The volume per atom, density and minimum direct gap of 6 crystals that contain aluminium, calculated at the RPBE+D4 level with the unnamed plane-wave code, are listed in the table.

```
crystal             volume per atom (Å³)  density (g/cm³)  minimum direct gap (eV)
AlSb (zinc blende)                28.653              4.3                    1.788
AlAs (zinc blende)                22.346              3.8                    2.305
AlP (zinc blende)                 19.924              2.4                    3.623
AlN (zinc blende)                 10.286              3.3                    4.333
Ga3AlAs4 (P-43m)                  22.286              5.0                    1.086
AlN (wurtzite)                    10.272              3.3                    4.366
```

The minimum direct gaps range from 1.086 eV for Ga3AlAs4 to 4.366 eV for AlN (wurtzite). Crystals with a larger volume per atom tend to show a smaller minimum direct gap. An exception is provided by AlSb and Ga3AlAs4: AlSb has the larger volume per atom (28.653 Å³ against 22.286 Å³), yet its minimum direct gap is larger (1.788 eV against 1.086 eV). In the series AlN (zinc blende) 4.333 eV, AlP 3.623 eV, AlAs 2.305 eV, AlSb 1.788 eV, where a single element is replaced by the next member down its group, the minimum direct gap decreases at every step.